## Minimum direct gap, electron affinity and ionisation energy of films with (0001) faces that contain oxygen

Listed here are 12 films with (0001) faces that contain oxygen together with their minimum direct gap, electron affinity and ionisation energy. The calculations used HSE06@PBE as implemented in GPAW 26.7.0. The calculations start from structures already relaxed with PBE.

| crystal | crystal structure | film | minimum direct gap (eV) | electron affinity (eV) | ionisation energy (eV) |
|---|---|---|---|---|---|
| SiO2(0001) | P3_121 | 11.0 Å | 5.586 | 4.22 | 9.765 |
| ZnSnO3(0001) | R-3 | 9.5 Å | 3.585 | 4.72 | 8.300 |
| Ga2O3(0001) | R-3c | 9.1 Å | 4.326 | 3.90 | 8.166 |
| LiTaO3(0001) | R-3 | 19.3 Å | 6.348 | 1.65 | 7.947 |
| MgSnO3(0001) | R-3 | 19.0 Å | 4.403 | 3.11 | 7.445 |
| In2O3(0001) | R-3c | 12.3 Å | 2.591 | 4.84 | 7.436 |
| AlGaO3(0001) | R-3 | 4.5 Å | 4.395 | 2.81 | 7.204 |
| MgGeO3(0001) | R-3 | 18.6 Å | 5.396 | 1.83 | 7.154 |
| Ga3InO6(0001) | – | 9 Å, In at the surface | 3.256 | 3.39 | 6.651 |
| Al2GaBiO6(0001) | – | 9 Å, Bi at the surface | 4.757 | 0.94 | 5.666 |
| LuGa3O6(0001) | – | 9 Å, Lu at the surface | 3.310 | 1.17 | 4.376 |
| YGa3O6(0001) | – | 9 Å, Y at the surface | 3.116 | 0.98 | 3.910 |

The electron affinity is largest for In2O3(0001) and smallest for Al2GaBiO6(0001), at 4.84 eV and 0.94 eV respectively. As a rule, the entries with a higher ionisation energy are also those with a larger electron affinity.

Compare LiTaO3(0001) with Ga3InO6(0001). LiTaO3(0001) has the higher ionisation energy, 7.947 eV against 6.651 eV, and still its electron affinity of 1.65 eV is smaller than the 3.39 eV of Ga3InO6(0001). Another case runs against the tendency. The ionisation energy of Ga2O3(0001) (8.166 eV) is higher than that of In2O3(0001) (7.436 eV), whereas the electron affinity of Ga2O3(0001) (3.90 eV) is smaller than the electron affinity of In2O3(0001) (4.84 eV). Similar ionisation energies (7.445 eV for MgSnO3(0001), 7.436 eV for In2O3(0001)) do not bring similar electron affinities here: 3.11 eV against 4.84 eV.